### Results for crystals that contain fluorine: formation energy, volume per atom and density

For each of 8 crystals that contain fluorine, the table lists the formation energy, volume per atom and density. These are computed values, obtained with SevenNet-l3i5 as implemented in SevenNet.

\begin{tabular}{lrrr}
\hline
crystal & formation energy (eV/atom) & volume per atom (Å³) & density (g/cm³) \\
\hline
RbKCa2F6 (Fm-3m) & -3.496 & 18.23 & 2.90 \\
Y3CF5 (P-62m) & -2.886 & 14.40 & 4.79 \\
PdF2 (rutile) & -1.127 & 14.20 & 5.63 \\
Al2ClF5 (I4/mmm) & -3.119 & 13.59 & 2.82 \\
Ca2Mg2OF6 (Pmmn) & -3.515 & 12.91 & 3.03 \\
Mg3HgF8 (C2/m) & -3.009 & 12.71 & 4.63 \\
Mg3CdF8 (C2/m) & -3.223 & 12.42 & 3.76 \\
Mg3ZnF8 (C2/m) & -3.269 & 11.53 & 3.48 \\
\hline
\end{tabular}

On the whole, a higher density goes together with a higher formation energy in this table. The tendency does not hold for Ca2Mg2OF6 and Al2ClF5. With 3.03 g/cm³ against 2.82 g/cm³, Ca2Mg2OF6 has the higher density, but with -3.515 eV/atom against -3.119 eV/atom, its formation energy is lower. The formation energy ranges from -3.515 eV/atom for Ca2Mg2OF6 to -1.127 eV/atom for PdF2.